The table lists 11 crystals of space group P-6 together with their formation energy and density, calculated with LDA in VASP 6.6.1.

| crystal | formation energy (eV/atom) | density (g/cm³) |
|---|---|---|
| Ta2WN3 | -1.141 | 14.90 |
| Pd3W3SiGe2 | -0.072 | 13.29 |
| Pd3W3Si2Ge | -0.157 | 12.99 |
| Ta2RuN3 | -0.733 | 12.81 |
| Ta3Co3Si2Ge | -0.609 | 12.02 |
| TaMoN2 | -1.128 | 11.70 |
| TaNbN2 | -1.575 | 11.32 |
| Hf3Co3Si2Ge | -0.847 | 11.17 |
| TaCrC2 | 0.124 | 10.50 |
| Ta3V2CrC6 | 0.017 | 10.18 |
| Al3P3N8 | -1.062 | 3.20 |

No systematic dependence of the formation energy on the density can be discerned among the crystals listed. The formation energy ranges from -1.575 eV/atom for TaNbN2 to 0.124 eV/atom for TaCrC2.

A mean formation energy of -1.128 eV/atom is found for the 5 crystals that contain nitrogen, and one of -0.257 eV/atom for the rest. The density hardly distinguishes TaNbN2 from Hf3Co3Si2Ge (11.32 g/cm³ against 11.17 g/cm³). The formation energy, however, is -1.575 eV/atom for TaNbN2 and -0.847 eV/atom for Hf3Co3Si2Ge.

It should be kept in mind that these calculations say nothing about whether all of the crystals can be made. Several of them exist only on paper.